# Table of maximum shift of a host atom, outward shift of the neighbours and defect formation energy for point defects in crystals that contain cadmium

For this part of the report, 10 point defects in crystals that contain cadmium were calculated with r2SCAN in VASP 6.6.1, and their maximum shift of a host atom, outward shift of the neighbours and defect formation energy are given in the table.

| crystal | crystal structure | defect | max. shift of a host atom (Å) | mean outward shift of neighbours (Å) | defect formation energy (eV) |
|---|---|---|---|---|---|
| Cd6Te2Se3S | P3m1 | Te vacancy (site 1 of 2), cell of 35 atoms | 0.7 | -0.39 | 2.4 |
| Cd5Te4S | R3m | Cd vacancy (site 4 of 5), cell of 29 atoms | 0.3 | -0.26 | 2.8 |
| MgCdTe2 | P3m1 | Cd vacancy, cell of 35 atoms | 0.2 | -0.15 | 3.2 |
| MgCdHgSe3 | P3m1 | Mg vacancy, cell of 23 atoms | 0.2 | -0.07 | 5.1 |
| Na2SrCdSb2 | Pmc2_1 | Cd-on-Sr antisite, cell of 24 atoms | 0.3 | -0.02 | 2.7 |
| HgCdTe2 | P3m1 | Hg-on-Cd antisite, cell of 36 atoms | 0.0 | 0.01 | 0.8 |
| CdSnTeSe | R3m | Sn vacancy, cell of 27 atoms | 0.2 | 0.04 | 0.4 |
| Cd4Se3S | Pm-3m | Se-on-S antisite, cell of 32 atoms | 0.1 | 0.06 | 0.0 |
| CdPd5As | P4/mmm | Cd-on-As antisite, cell of 28 atoms | 0.1 | 0.12 | 2.3 |
| ZnCd3Te3Se | R3m | Cd-on-Zn antisite, cell of 32 atoms | 0.2 | 0.13 | 0.0 |

I found that a higher defect formation energy usually went together with a smaller outward shift of the neighbours. This did not hold for the Mg vacancy in MgCdHgSe3 and the Te vacancy in Cd6Te2Se3S. The defect formation energy of the Mg vacancy in MgCdHgSe3 was higher, 5.1 eV against 2.4 eV, yet its outward shift of the neighbours was larger, -0.07 Å against -0.39 Å. The Cd-on-Zn antisite in ZnCd3Te3Se came out with the largest outward shift of the neighbours, 0.13 Å, and the Te vacancy in Cd6Te2Se3S with the smallest outward shift of the neighbours, -0.39 Å. Only neutral defects were considered, with energies given relative to exchanging atoms with the pure elements.